### Crystals of space group P2/m compared by degree of spin polarisation near the Fermi level, maximum atomic spin moment and density of states near the Fermi level

We start from 9 crystals of space group P2/m. For each of them the table gives the degree of spin polarisation near the Fermi level, maximum atomic spin moment and density of states near the Fermi level, calculated at the PBEsol level with FLEUR. The crystal structures had been relaxed with PBE before these calculations.

```
crystal  degree of spin polarisation (%)  max. spin moment of an atom (μB)  DOS within 0.2 eV of the Fermi level (states/eV per atom)
Fe2CoPt                               65                             2.803                                                       1.04
Fe3Pt                                 54                             2.790                                                       0.75
MnCo3                                 48                             2.772                                                       1.22
FeMo3N4                                2                             2.582                                                       0.60
Fe2CoCu                               54                             2.556                                                       0.87
MnFe3                                 48                             2.220                                                       1.07
AlCo                                  17                             0.735                                                       0.69
Ti2FeMo                                2                             0.623                                                       1.15
MnCoB8                                 3                             0.565                                                       0.39
```

Crystals with a larger maximum atomic spin moment mostly have a higher degree of spin polarisation near the Fermi level as well, although this is a tendency rather than a strict rule. Compare FeMo3N4 with AlCo. Although FeMo3N4 has the larger maximum atomic spin moment of the two (2.582 μB against 0.735 μB), its degree of spin polarisation near the Fermi level of 2 % is lower than the 17 % of AlCo. A second exception is MnCo3 compared with Fe2CoCu: the maximum atomic spin moment of MnCo3 is larger (2.772 μB against 2.556 μB), yet its degree of spin polarisation near the Fermi level is lower (48 % against 54 %).